For 14 elemental crystals we calculated the basal-plane product of resistivity and mean free path and c-axis Drude plasma energy with PBE in FLEUR, and the table collects the results. The crystal structures were relaxed beforehand with PBEsol, and these calculations start from those structures.

<table>
<tr><th>crystal</th><th>structure</th><th>basal-plane product of resistivity and mean free path (×10⁻¹⁶ Ω m²)</th><th>c-axis Drude plasma energy (eV)</th></tr>
<tr><td>Fe</td><td>hcp</td><td>4.701</td><td>7.7</td></tr>
<tr><td>Ru</td><td>hcp</td><td>5.097</td><td>9.6</td></tr>
<tr><td>Al</td><td>I4/mmm</td><td>5.105</td><td>12.5</td></tr>
<tr><td>Os</td><td>hcp</td><td>6.373</td><td>9.5</td></tr>
<tr><td>In</td><td>I4/mmm</td><td>6.646</td><td>10.4</td></tr>
<tr><td>Re</td><td>hcp</td><td>6.870</td><td>8.9</td></tr>
<tr><td>Ag</td><td>hcp</td><td>8.017</td><td>9.1</td></tr>
<tr><td>Zn</td><td>hcp</td><td>10.300</td><td>10.5</td></tr>
<tr><td>Ti</td><td>hcp</td><td>12.347</td><td>4.0</td></tr>
<tr><td>Lu</td><td>hcp</td><td>13.561</td><td>5.5</td></tr>
<tr><td>Sc</td><td>hcp</td><td>13.638</td><td>5.1</td></tr>
<tr><td>Y</td><td>hcp</td><td>14.131</td><td>5.2</td></tr>
<tr><td>Hf</td><td>hcp</td><td>15.014</td><td>4.4</td></tr>
<tr><td>Zr</td><td>hcp</td><td>15.079</td><td>4.5</td></tr>
</table>

As a rough pattern, crystals with a larger basal-plane product of resistivity and mean free path tend to have a lower c-axis Drude plasma energy, though not every pair follows it. Not every pair fits. For Zn the basal-plane product of resistivity and mean free path is 10.300 ×10⁻¹⁶ Ω m² and for Fe it is 4.701 ×10⁻¹⁶ Ω m², so Zn is ahead there. Its c-axis Drude plasma energy, however, is higher: 10.5 eV for Zn, 7.7 eV for Fe.